Calculated distance to the site's neighbours and change in volume per atom of point defects in crystals that contain yttrium

The table lists the distance to the site's neighbours and change in volume per atom of 12 point defects in crystals that contain yttrium, as calculated with MACE-MPA-0 in MACE.

```
crystal,crystal structure,defect,mean distance to neighbours (Å),change in volume (%)
YScN2,C2/m,12.5% Ti,2.2532,-2.498
GdY5,Amm2,25% Sc,3.5411,-0.988
YB2,P6/mmm,"N-doped, −1% biaxial strain in the (0001) plane, cell of 24 atoms",1.9808,-0.706
YPt5,P6/mmm,"Sc-doped, cell of 36 atoms",3.3276,-0.466
YCo5,P6/mmm,10% Ni,2.4418,-0.099
CsYCdSe3,Cmcm,25% Al,2.4374,-0.084
LaYTa2O8,C2,"Mo-doped, cell of 48 atoms",1.9171,0.019
YSb,rock salt,12.5% Sn,3.1064,0.181
Th3Y,Cu3Au type,"La-doped, cell of 32 atoms",3.6084,0.377
YB6,Pm-3m,"La-doped, cell of 56 atoms",3.0394,0.641
Y2Sc4O9,R3,11.1% N,2.3191,0.708
YB2C2,P4/mbm,"O-doped, cell of 30 atoms",1.9123,2.756
```

Values of change in volume per atom extend from −2.498 %, calculated for YScN2 with 12.5% Ti, up to 2.756 %, calculated for O-doped YB2C2. The change in volume per atom shows no clear dependence on the distance to the site's neighbours among these crystals.

A mean change in volume per atom of 0.897 % is found for the 3 crystals that contain boron. The others average −0.317 %. Although the distance to the site's neighbours is almost equal for Mo-doped LaYTa2O8 (1.9171 Å) and O-doped YB2C2 (1.9123 Å), the change in volume per atom differs markedly, being 0.019 % and 2.756 % respectively.